**Crystals of four elements: maximum zone-centre phonon frequency without LO shift, elastic constant C12, density and Young's modulus**

Below are maximum zone-centre phonon frequency without LO shift, elastic constant C12, density and Young's modulus of 8 crystals of four elements. The values come from MACE-MPA-0 calculations run in MACE.

```
crystal     structure  max. phonon at Γ, no LO shift (cm⁻¹)  C12 (GPa)  density (g/cm³)  Young's modulus (GPa)
LuZnAlPd        F-43m                                 213.5       95.0              8.8                  39.59
LiPb2BiO6          R3                                 567.0       62.5              8.4                  96.71
Mg3Zn2CuO6       P3m1                                 548.1      112.1              4.1                 103.17
Sc2AlInN4        P3m1                                 702.9      116.3              4.3                 143.14
Ti2GeSnO6      P4/mmm                                 689.3      118.8              5.3                 182.82
Ba2TiPbO6       Fm-3m                                 690.7       83.0              7.1                 183.81
ZrHfGe2O8         I-4                                 728.9      148.1              7.0                 237.31
TaCrAlC        P6_3mc                                 550.8      120.4              8.7                 291.32
```

The highest elastic constant C12 in the table belongs to ZrHfGe2O8 (148.1 GPa), the lowest to LiPb2BiO6 (62.5 GPa). A higher Young's modulus generally goes with a higher elastic constant C12, though not in every case. Ba2TiPbO6 and Mg3Zn2CuO6 go against this tendency. Ba2TiPbO6 has the higher Young's modulus (183.81 GPa against 103.17 GPa), yet its elastic constant C12 is lower: 83.0 GPa against 112.1 GPa.